### Results for crystals that contain strontium: volume per atom and density

Entries: 17 crystals that contain strontium. Columns: volume per atom and density, as calculated with SevenNet-l3i5 in SevenNet 0.13.0. Some of these crystals exist only on paper, and the calculations do not tell which of them can be made.

| crystal | structure | volume per atom (Å³) | density (g/cm³) |
|---|---|---|---|
| K2Ba3Sr3 | R3m | 59.3 | 2.6 |
| SrAu2 | P6/mmm | 26.3 | 10.1 |
| SrAl2 | cubic Laves | 23.7 | 3.3 |
| Ba3SrCl4F4 | I4mm | 23.4 | 4.2 |
| SrZnPt | Ima2 | 22.6 | 8.5 |
| SrH2 | fluorite | 16.3 | 3.0 |
| SrCaPb2O6 | I-42m | 15.0 | 7.1 |
| BaSrZrHfO6 | P4_2/mmc | 14.8 | 6.6 |
| SrCd2F6 | P-3m1 | 14.8 | 5.3 |
| Sr2ZrHfO6 | Amm2 | 14.5 | 6.2 |
| Sr3MgNb2O9 | P-3m1 | 13.4 | 5.1 |
| Sr2ZrFeO6 | Fm-3m | 13.3 | 5.2 |
| Ba2SrTi3O9 | P3m1 | 13.1 | 5.5 |
| SrNdTaZnO6 | F-43m | 13.1 | 7.3 |
| SrSc2ZrO6 | I-42m | 12.8 | 4.7 |
| NaSr2LiH6 | Fm-3m | 12.4 | 2.8 |
| SrSnB2O6 | R-3 | 12.3 | 4.4 |

No clear link between the volume per atom and the density is visible here. Mean atomic mass in u, divided by volume per atom in Å³, then times 1.6605: that is the density in g/cm³. Of all entries, SrAu2 has the highest density at 10.1 g/cm³, while K2Ba3Sr3 has the lowest at 2.6 g/cm³.